Using UPET with PET-OMat-S, I obtained surface energy and mean nearest-neighbour distance for 13 films with (010) faces. These are listed in the table.

\begin{tabular}{lrrrr}
\hline
crystal & crystal structure & film & surface energy (J/m²) & mean nearest-neighbour distance (Å) \\
\hline
TaW3Mo(010) & Fmm2 & 4.5 Å & 2.8 & 2.60 \\
WMoSi3Ge(010) & Amm2 & 4.6 Å & 1.9 & 2.53 \\
HfTiSi2(010) & Pmc2\_1 & 15.4 Å & 2.2 & 2.52 \\
Ni2SiGe(010) & Pmn2\_1 & 16.0 Å & 1.5 & 2.33 \\
CoNiSiGe(010) & Pmn2\_1 & 10.6 Å & 1.8 & 2.32 \\
FeP2(010) & Pnnm & 11.3 Å & 1.7 & 2.22 \\
Hf2Ta3C5(010) & Immm & 9.0 Å & 1.3 & 2.20 \\
TaNb2N3(010) & Amm2 & 7.4 Å & 2.7 & 2.15 \\
HfSnO4(010) & Cmmm & 3.5 Å & 1.9 & 2.05 \\
FeNiF4(010) & Cmmm & 6.7 Å & 0.6 & 1.99 \\
Si3GeC2(010) & Cc & 15.1 Å & 1.3 & 1.97 \\
MgCu2O3(010) & Pmmn & 9.3 Å & 1.3 & 1.96 \\
TiO2(010) & Pbca & 9.3 Å & 0.8 & 1.85 \\
\hline
\end{tabular}

Of all the crystals, TaW3Mo(010) has the highest surface energy, at 2.8 J/m², and FeNiF4(010) has the lowest, at 0.6 J/m². The mean nearest-neighbour distance and the surface energy tend to rise together: a larger mean nearest-neighbour distance usually comes with a higher surface energy. Ni2SiGe(010) and TaNb2N3(010) are an exception. Ni2SiGe(010) has the larger mean nearest-neighbour distance (2.33 Å against 2.15 Å). Yet its surface energy is lower, at 1.5 J/m² against 2.7 J/m². The 3 crystals that contain tantalum have a mean surface energy of 2.3 J/m². The others have a mean of 1.5 J/m².